### Rhenium-doped crystals: gap between filled and empty levels, substitution energy, change in volume per atom and distance to the site's neighbours

For 10 rhenium-doped crystals, the gap between filled and empty levels, substitution energy, change in volume per atom and distance to the site's neighbours were calculated with r2SCAN, using the unnamed plane-wave code. The values are given in the table below.

| crystal | crystal structure | defect | gap between filled and empty levels (eV) | substitution energy (eV) | change in volume (%) | mean distance to neighbours (Å) |
|---|---|---|---|---|---|---|
| Cu2ZnSnS4 | I-4 | Re-doped, cell of 32 atoms | 0.000 | 3.311 | 2.5 | 2.23 |
| In2S3 | R-3c | Re-doped, cell of 30 atoms | 0.000 | 2.129 | −1.7 | 2.41 |
| GaN | wurtzite | Re-doped, cell of 36 atoms | 0.000 | 5.253 | 1.2 | 2.03 |
| InAs | zinc blende | Re-doped, cell of 32 atoms | 0.000 | 3.085 | −1.3 | 2.41 |
| SiC | P6_3mc | Re-doped, cell of 32 atoms | 0.000 | 4.946 | 2.2 | 2.00 |
| MgO | rock salt | Re-doped, cell of 54 atoms | 0.000 | 8.036 | 0.7 | 2.18 |
| SiGe | zinc blende | Re-doped, cell of 54 atoms | 0.000 | 3.218 | 0.3 | 2.42 |
| Ge | diamond | Re-doped, cell of 32 atoms | 0.000 | 3.108 | 0.0 | 2.41 |
| ZnS | P6_3mc | Re-doped, cell of 48 atoms | 0.554 | 4.829 | 0.0 | 2.32 |
| GaP | zinc blende | Re-doped, cell of 32 atoms | 0.939 | 2.410 | −0.2 | 2.29 |

As a rule, the crystals with the larger distance to the site's neighbours are those with the lower substitution energy. This does not hold for Re-doped SiGe and Re-doped GaP. The distance to the site's neighbours of Re-doped SiGe is larger (2.42 Å against 2.29 Å), but its substitution energy is higher (3.218 eV against 2.410 eV). The tendency is also not followed by Re-doped MgO and Re-doped SiC. For Re-doped MgO, the distance to the site's neighbours (2.18 Å) is larger than for Re-doped SiC (2.00 Å), but the substitution energy (8.036 eV) is higher than for Re-doped SiC (4.946 eV). The distance to the site's neighbours ranges from 2.00 Å for Re-doped SiC to 2.42 Å for Re-doped SiGe. Defect energies are for neutral defects, with atoms exchanged with the pure elements.